**Results for crystals that contain phosphorus: mean nearest-neighbour distances**

Listed below are 8 crystals that contain phosphorus together with their mean nearest-neighbour distances, as calculated with HSE06+D3 using VASP 6.6.1. The mean atomic mass requires no calculation, since it is determined by the formula alone.

| crystal | structure | mean atomic mass (u) | mean nearest-neighbour distance (Å) |
|---|---|---|---|
| TiP2O6F2 | P-3m1 | 22.16 | 1.546 |
| P2Te2S | R-3m | 69.84 | 2.615 |
| P2S3 | P2_1/c | 31.63 | 2.110 |
| P4SeS5 | P1 | 36.32 | 2.127 |
| P4Se3S3 | P2_1 | 45.70 | 2.161 |
| MgPSe3 | R-3 | 58.44 | 2.294 |
| PH2C8OF3 | P-1 | 13.47 | 1.304 |
| Mg2AsPSe6 | R3 | 62.83 | 2.339 |

Without exception, the order of the crystals by mean atomic mass matches their order by mean nearest-neighbour distance. The largest mean nearest-neighbour distance in the table belongs to P2Te2S (2.615 Å), the smallest to PH2C8OF3 (1.304 Å).